Collected below are the Debye temperature, formation energy and minimum direct gap of 8 crystals of space group P3m1, obtained from PBEsol calculations carried out with VASP.

```
crystal	elastic Debye temperature (K)	formation energy (eV/atom)	minimum direct gap (eV)
MgZnAsI	159.19	-0.413	0.38
CuInS2	228.03	-0.438	0.42
Al2CS	629.19	-0.452	2.22
AlInB2N4	621.78	-0.481	0.88
NaLi5Bi2	237.28	-0.510	0.53
Cd4Se3S	186.20	-0.568	0.57
LaAlInN3	357.03	-0.627	0.64
Mg2HgTe2S	176.72	-0.683	0.62
```

No crystal in the table exceeds Al2CS in Debye temperature (629.19 K), and none falls below MgZnAsI (159.19 K). The table shows a general tendency for the minimum direct gap to rise with the Debye temperature, even if individual crystals depart from it. A comparison of CuInS2 with Mg2HgTe2S runs the other way. With 228.03 K against 176.72 K, the Debye temperature of CuInS2 is higher, while its minimum direct gap, 0.42 eV against 0.62 eV, is smaller. A mean Debye temperature of 536.00 K holds for the 3 crystals that contain aluminium, and one of 197.48 K for all other entries. Not all of these crystals need exist outside of calculation. Results of this kind leave open whether they can be made.